## Computed band gap and density of selected crystals of space group Amm2

For 13 crystals of space group Amm2, the band gap and density were calculated with Quantum ESPRESSO 7.5 at the PBE level and are given in the table.

<table>
<tr><th>crystal</th><th>band gap (eV)</th><th>density (g/cm³)</th></tr>
<tr><td>Ga2In6Te7S</td><td>0.000</td><td>5.736</td></tr>
<tr><td>Mg3B5C</td><td>0.000</td><td>2.781</td></tr>
<tr><td>Pd2Pt4Ge3</td><td>0.000</td><td>14.230</td></tr>
<tr><td>Nb2SiN</td><td>0.000</td><td>6.646</td></tr>
<tr><td>ScZr2Ru3P3</td><td>0.000</td><td>7.544</td></tr>
<tr><td>Ga4SbP3</td><td>0.000</td><td>4.447</td></tr>
<tr><td>Al3GaSb3P</td><td>0.214</td><td>4.126</td></tr>
<tr><td>Li2BiSbO6</td><td>0.591</td><td>4.663</td></tr>
<tr><td>Al3InP4</td><td>1.430</td><td>3.001</td></tr>
<tr><td>SiC7</td><td>1.738</td><td>3.356</td></tr>
<tr><td>NaTaO3</td><td>2.458</td><td>6.678</td></tr>
<tr><td>TiZnBi2O6</td><td>2.918</td><td>6.697</td></tr>
<tr><td>Zr3HfO8</td><td>4.141</td><td>6.986</td></tr>
</table>

Although Nb2SiN and NaTaO3 are close in density, at 6.646 g/cm³ and 6.678 g/cm³, their band gap values of 0.000 eV and 2.458 eV are clearly different. No clear relation between the density and the band gap can be seen in this table.

PBE usually gives volumes slightly larger than measured, and so densities slightly too low.